Work function and density of states near the Fermi level of films with (10-10) faces that contain ruthenium

The table below lists the work function and density of states near the Fermi level of 6 films with (10-10) faces that contain ruthenium. I calculate all values with LDA in GPAW.

<table>
<tr><th>crystal</th><th>crystal structure</th><th>film</th><th>work function (eV)</th><th>DOS within 0.2 eV of the Fermi level (states/eV per atom)</th></tr>
<tr><td>CoRu3(10-10)</td><td>–</td><td>9 Å, Co at the surface</td><td>5.25</td><td>1.286</td></tr>
<tr><td>Ru(10-10)</td><td>–</td><td>9 Å, Ru at the surface</td><td>5.07</td><td>1.257</td></tr>
<tr><td>PdRu3(10-10)</td><td>–</td><td>9 Å, Pd at the surface</td><td>5.33</td><td>1.225</td></tr>
<tr><td>Ru3Mo(10-10)</td><td>–</td><td>9 Å, Mo at the surface</td><td>4.51</td><td>1.062</td></tr>
<tr><td>ScRuGe(10-10)</td><td>P-62m</td><td>17.8 Å</td><td>4.18</td><td>0.504</td></tr>
<tr><td>Ta3Ru2N5(10-10)</td><td>–</td><td>7 Å, Ru at the surface</td><td>4.94</td><td>0.427</td></tr>
</table>

On the whole, the density of states near the Fermi level rises with the work function: where the work function is larger, the density of states near the Fermi level tends to be higher too. PdRu3(10-10) and CoRu3(10-10) go against this: PdRu3(10-10) has the larger work function (5.33 eV against 5.25 eV), yet its density of states near the Fermi level is lower, 1.225 states/eV per atom against 1.286 states/eV per atom. PdRu3(10-10) has the largest work function in the table, 5.33 eV, and ScRuGe(10-10) the smallest, 4.18 eV.